## Calculated defect formation energy, density of states near the Fermi level and outward shift of the neighbours of point defects in crystals that contain tantalum

Here you'll find 10 point defects in crystals that contain tantalum. For each, the defect formation energy, density of states near the Fermi level and outward shift of the neighbours were calculated with PBEsol in VASP.

| crystal | crystal structure | defect | defect formation energy (eV) | DOS within 0.4 eV of the Fermi level (states/eV per atom) | mean outward shift of neighbours (Å) |
|---|---|---|---|---|---|
| TaCrO4 | Cmmm | Cr-on-Ta antisite, cell of 24 atoms | 2.99 | 0.23 | -0.001 |
| TaW6Mo | R-3m | Mo-on-W antisite (next to 3 Mo, 1 Ta and 4 W), cell of 32 atoms | -0.02 | 0.40 | -0.003 |
| Ta2NbC3 | P-3m1 | Ta vacancy, cell of 23 atoms | 4.71 | 0.29 | 0.038 |
| Ta2W2CN | P2/m | W vacancy, cell of 23 atoms | 2.01 | 0.40 | 0.014 |
| Ti3TaAl8 | Imm2 | Ti vacancy (site 3 of 3), cell of 23 atoms | 2.07 | 0.45 | -0.021 |
| HfTa2C3 | P2/m | Ta vacancy (site 2 of 3), cell of 23 atoms | 5.50 | 0.22 | 0.068 |
| TiTaSi4 | F222 | Ta vacancy, cell of 35 atoms | 3.61 | 0.33 | -0.075 |
| TaWMoN3 | R3 | Mo-on-Ta antisite, cell of 24 atoms | 1.61 | 0.48 | 0.024 |
| TaNb3N4 | P-6m2 | N vacancy (next to 4 Nb and 2 Ta), cell of 23 atoms | 4.85 | 0.26 | 0.015 |
| Hf2TaNbC4 | P2/m | C vacancy (next to 3 Hf, 1 Nb and 2 Ta), cell of 31 atoms | 1.04 | 0.29 | 0.084 |

The highest density of states near the Fermi level in the table belongs to the Mo-on-Ta antisite in TaWMoN3, at 0.48 states/eV per atom, and the lowest density of states near the Fermi level belongs to the Ta vacancy in HfTa2C3, at 0.22 states/eV per atom. Crystals with a higher defect formation energy tend to have a lower density of states near the Fermi level. Not every pair fits. The defect formation energy of the Ti vacancy in Ti3TaAl8 is higher than that of the C vacancy in Hf2TaNbC4 (2.07 eV against 1.04 eV), and still the density of states near the Fermi level of the Ti vacancy in Ti3TaAl8 is higher (0.45 states/eV per atom against 0.29 states/eV per atom).

The defects are neutral, and their energies are for atoms exchanged with the pure elements.